## Values of mean nearest-neighbour distance and formation energy for crystals that contain strontium

The table lists 13 crystals that contain strontium together with their mean nearest-neighbour distance and formation energy. All values were calculated with RPBE in SIESTA 5.4.2.

<table>
<tr><th>crystal</th><th>structure</th><th>mean nearest-neighbour distance (Å)</th><th>formation energy (eV/atom)</th></tr>
<tr><td>Sr3ZrTi2O9</td><td>Cmmm</td><td>2.1433</td><td>-3.1426</td></tr>
<tr><td>SrTi2PbO6</td><td>P4/mmm</td><td>2.1530</td><td>-2.6705</td></tr>
<tr><td>Sr3ZrHfTiO9</td><td>Amm2</td><td>2.1648</td><td>-3.2082</td></tr>
<tr><td>Sr2HfTiO6</td><td>P4/mmm</td><td>2.1667</td><td>-3.2598</td></tr>
<tr><td>Sr2ZrTiO6</td><td>P4/mmm</td><td>2.1693</td><td>-3.2224</td></tr>
<tr><td>BaSrHfTiO6</td><td>F-43m</td><td>2.1953</td><td>-3.1882</td></tr>
<tr><td>Sr3ZrHf2O9</td><td>Cmmm</td><td>2.2601</td><td>-3.2750</td></tr>
<tr><td>SrAl2Si2</td><td>P-3m1</td><td>2.6818</td><td>-0.3310</td></tr>
<tr><td>SrAl2Ge2</td><td>P-3m1</td><td>2.7364</td><td>-0.4119</td></tr>
<tr><td>BaSrGa8</td><td>C2/m</td><td>2.8437</td><td>-0.4567</td></tr>
<tr><td>SrLa2In</td><td>Heusler</td><td>3.6355</td><td>-0.1515</td></tr>
<tr><td>Sr2LaIn</td><td>Heusler</td><td>3.7380</td><td>-0.0472</td></tr>
<tr><td>Sr3In</td><td>Fm-3m</td><td>3.7908</td><td>-0.2468</td></tr>
</table>

The mean nearest-neighbour distance is largest for Sr3In (3.7908 Å) and smallest for Sr3ZrTi2O9 (2.1433 Å). On the whole, a higher formation energy goes with a larger mean nearest-neighbour distance in this table. A few crystals may not follow this. Sr3ZrTi2O9 and Sr3ZrHf2O9 go against this tendency. Sr3ZrTi2O9 has the higher formation energy of the two (-3.1426 eV/atom and -3.2750 eV/atom), but its mean nearest-neighbour distance of 2.1433 Å is smaller than that of Sr3ZrHf2O9, which is 2.2601 Å.